### A table of point defects in crystals that contain molybdenum with change in volume per atom and density of states near the Fermi level

So we have 14 point defects in crystals that contain molybdenum. For each, the table shows the change in volume per atom and density of states near the Fermi level, calculated with PBE. The code was VASP.

```
crystal	crystal structure	defect	change in volume (%)	DOS within 0.4 eV of the Fermi level (states/eV per atom)
W4MoN5	Amm2	10% S	8.4	0.480
CrMoB4	R-3m	4.17% P	2.7	0.376
WMo3N4	P-3m1	Sb-doped, cell of 32 atoms	2.6	0.406
NiMoSi	half-Heusler	Pd-doped, cell of 24 atoms	1.7	0.945
Zr3MoN4	P-6m2	Sn-doped, cell of 32 atoms	1.3	0.595
TiMo3CN3	P3m1	16.7% F	0.5	0.454
TaMoN	P4/nmm	O-doped, cell of 24 atoms	0.3	0.289
Ti3Al2Mo3C4	P3m1	W-doped, cell of 48 atoms	0.0	0.424
Zr2Rh3Mo	R-3m	Hf-doped, −1.5% biaxial strain in the (0001) plane, cell of 24 atoms	-0.1	0.907
W2MoSi4Ge2	Cm	Al-doped, cell of 27 atoms	-0.1	0.192
TiMoCS	P-6m2	25% P	-0.6	0.499
TaMo	Cmmm	6.25% Fe	-0.8	0.742
MoSi7C8	R3m	12.5% N	-1.0	0.196
MoSiC2	P6_3mc	25% N	-3.2	0.512
```

For the change in volume per atom, the two ends are W4MoN5 with 10% S at 8.4 % and MoSiC2 with 25% N at -3.2 %. What about the density of states near the Fermi level and the change in volume per atom? In this table I don't see a clear link between them.